The following table summarises mean nearest-neighbour distance, band gap and electron affinity for 12 films that contain sulfur. The values were computed in VASP at the PBE level.

```
crystal	crystal structure	film	mean nearest-neighbour distance (Å)	band gap (eV)	electron affinity (eV)
BaSnS2(010)	P2_1/c	18.7 Å	2.73	1.80	2.12
Si5S2O8(0001)	–	9 Å, S at the surface	1.67	2.88	4.25
K2Ge2CS(11-20)	P3m1	7.0 Å	2.43	0.39	1.28
ScCuS2(11-20)	P3m1	9.4 Å	2.33	1.07	3.85
CdS(110)	zinc blende	10.5 Å	2.52	1.57	4.39
Hg3TeSeS(11-20)	P3m1	4.5 Å	2.60	1.20	4.16
SnPbSeS(11-20)	R3m	8.5 Å	2.72	1.06	3.45
Pb5Se4S(010)	Immm	9.3 Å	2.99	0.82	3.70
PtS(101)	P4_2/mmc	18.3 Å	2.31	0.36	5.08
Mg4ZnS5(100)	C2/m	15.9 Å	2.46	1.29	3.71
La4S5O(010)	Cm	6.4 Å	2.61	2.12	2.45
Pb4SeS3(10-10)	R-3m	4.9 Å	2.78	1.40	3.35
```

At the ends of the range of the band gap stand Si5S2O8(0001) (2.88 eV) and PtS(101) (0.36 eV). No clear relation between the mean nearest-neighbour distance and the band gap is found in this table.